Below are MACE-MPA-0 results for 8 crystals that contain germanium. The calculations were run in MACE 0.3.16 and give the elastic constant C11, volume per atom and shear modulus of each crystal.

| crystal | C11 (GPa) | volume per atom (Å³) | shear modulus (GPa) |
|---|---|---|---|
| Ge4Pb (I-4m2) | 84.2 | 26.6 | 21 |
| Si3GeSn2 (P3m1) | 101.3 | 25.6 | 26 |
| Mg4HfGeO8 (P3m1) | 139.9 | 11.9 | 34 |
| MgNi2Ge (Heusler) | 142.5 | 13.0 | 32 |
| Si2GeSnC2 (P3m1) | 153.8 | 15.8 | 35 |
| HfGeN2O (I4mm) | 166.2 | 15.5 | 40 |
| CdCoNiGe (P4mm) | 190.9 | 13.8 | 49 |
| LiFe6SiGe3 (R3m) | 218.2 | 12.7 | 50 |

- In this table, shear modulus and elastic constant C11 mostly rise together. A few crystals may depart from this.
- An example against the trend is Mg4HfGeO8. Its shear modulus of 34 GPa exceeds the 32 GPa of MgNi2Ge. Its elastic constant C11 of 139.9 GPa is nonetheless lower than that of MgNi2Ge, which is 142.5 GPa.
- Of all crystals listed, LiFe6SiGe3 has the highest shear modulus (50 GPa). Ge4Pb has the lowest shear modulus (21 GPa).